## Calculated Fermi velocity, mean nearest-neighbour distance and maximum zone-centre phonon frequency without LO shift of crystals of two elements

The following table brings together 10 crystals of two elements, with Fermi velocity, mean nearest-neighbour distance and maximum zone-centre phonon frequency without LO shift for each, as calculated with PBEsol in the unnamed program.

| crystal | structure | mean Fermi velocity (×10⁵ m/s) | mean nearest-neighbour distance (Å) | max. phonon at Γ, no LO shift (cm⁻¹) |
|---|---|---|---|---|
| ThCd2 | P6/mmm | 4.615 | 3.0479 | 148.23 |
| HfMo | CsCl type | 4.451 | 2.8415 | 179.22 |
| Ta3Ag | Cu3Au type | 3.788 | 2.9053 | 194.27 |
| NbGe2 | I4/mmm | 6.898 | 2.7534 | 219.75 |
| PtRh | P4/nmm | 3.484 | 2.6734 | 239.93 |
| AlSb | Cmcm | 8.414 | 2.7973 | 253.45 |
| Fe3Sn | Fm-3m | 3.336 | 2.5607 | 255.68 |
| ThAl | Cmcm | 3.500 | 2.8806 | 350.08 |
| TaSi | rock salt | 6.556 | 2.5506 | 370.92 |
| Ta2F | Fmmm | 5.056 | 2.0638 | 444.60 |

The maximum zone-centre phonon frequency without LO shift spans a range from 148.23 cm⁻¹ for ThCd2 up to 444.60 cm⁻¹ for Ta2F. The maximum zone-centre phonon frequency without LO shift and the mean nearest-neighbour distance tend to pull in opposite directions: where the maximum zone-centre phonon frequency without LO shift is higher, the mean nearest-neighbour distance is usually smaller.

ThAl and NbGe2 go against the tendency: ThAl has the higher maximum zone-centre phonon frequency without LO shift of the two (350.08 cm⁻¹ against 219.75 cm⁻¹), while its mean nearest-neighbour distance is larger (2.8806 Å against 2.7534 Å). Averaged over the 3 crystals that contain tantalum, the maximum zone-centre phonon frequency without LO shift comes to 336.60 cm⁻¹. The remaining crystals average 235.19 cm⁻¹.